Below are 9 crystals with the antifluorite structure with their minimum optical phonon frequency and density. All values were calculated with vdW-DF-C09 using SIESTA.

| crystal | min. optical phonon at Γ (cm⁻¹) | density (g/cm³) |
|---|---|---|
| Hf2Ni | 152.4 | 12.0 |
| Fe2Ni | 153.8 | 7.2 |
| Cd2Si | 115.5 | 6.4 |
| Ti2Ni | 233.0 | 5.4 |
| Mg2Sn | 193.4 | 3.6 |
| Li2Te | 258.3 | 3.4 |
| Li2Sn | 297.6 | 3.1 |
| Li2Se | 283.4 | 2.8 |
| Mg2Si | 284.5 | 2.0 |

Among these, Hf2Ni has the highest density (12.0 g/cm³) and Mg2Si has the lowest density (2.0 g/cm³). On the whole, a higher density goes along with a lower minimum optical phonon frequency in this table. Hf2Ni doesn't follow this tendency: its density is higher than that of Cd2Si (12.0 g/cm³ against 6.4 g/cm³), yet its minimum optical phonon frequency is higher (152.4 cm⁻¹ against 115.5 cm⁻¹). For the 3 crystals that contain nickel, the mean density comes to 8.2 g/cm³. The remaining crystals average 3.5 g/cm³.